Calculations with r2SCAN+rVV10, run in the unnamed plane-wave code, gave the work function, density of states near the Fermi level and surface energy of 16 films that contain nickel, which are listed in the table.

| crystal | crystal structure | film | work function (eV) | DOS within 0.2 eV of the Fermi level (states/eV per atom) | surface energy (J/m²) |
|---|---|---|---|---|---|
| NiRuSi4(101) | P4/mmm | 9.5 Å | 5.18 | 0.5 | 1.53 |
| Co2NiSi6(11-20) | P-3m1 | 7.5 Å | 5.14 | 0.5 | 2.06 |
| GaNiPdAs(010) | Pmn2_1 | 16.9 Å | 4.98 | 0.4 | 1.63 |
| NiPtSiGe(010) | P2_1/m | 7.1 Å | 4.88 | 0.5 | 1.85 |
| Ta2Ni3(110) | P4/nmm | 8.9 Å | 4.84 | 0.6 | 2.72 |
| Ni3Si(311) | Cu3Au type | 6.3 Å | 4.83 | 0.9 | 2.82 |
| Al3NiPt(11-20) | P3m1 | 6.2 Å | 4.76 | 0.4 | 1.88 |
| HfNi3(0001) | R-3m | 6.3 Å | 4.73 | 0.9 | 2.70 |
| AlNi(10-10) | R-3m | 3.9 Å | 4.55 | 0.6 | 1.97 |
| NiSn(110) | Pnma | 9.6 Å | 4.52 | 0.5 | 1.67 |
| Ga4Ni3(001) | C2/m | 13.7 Å | 4.51 | 0.5 | 1.50 |
| Ti2CoNi2Si4(11-20) | P3m1 | 5.8 Å | 4.48 | 0.5 | 2.38 |
| Ni2Cu7(10-10) | P-31m | 3.7 Å | 4.44 | 0.4 | 2.32 |
| NiIrSn4(101) | P4/mmm | 14.5 Å | 4.43 | 0.3 | 0.94 |
| Nb2Ni(101) | I4/mcm | 11.4 Å | 4.24 | 1.1 | 2.94 |
| MgGa3Ni4(10-10) | R-3m | 3.6 Å | 4.00 | 0.5 | 1.85 |

The largest work function in the table was found for NiRuSi4(101) (5.18 eV), the smallest work function for MgGa3Ni4(10-10) (4.00 eV). No clear connection between the surface energy and the work function was found in this set.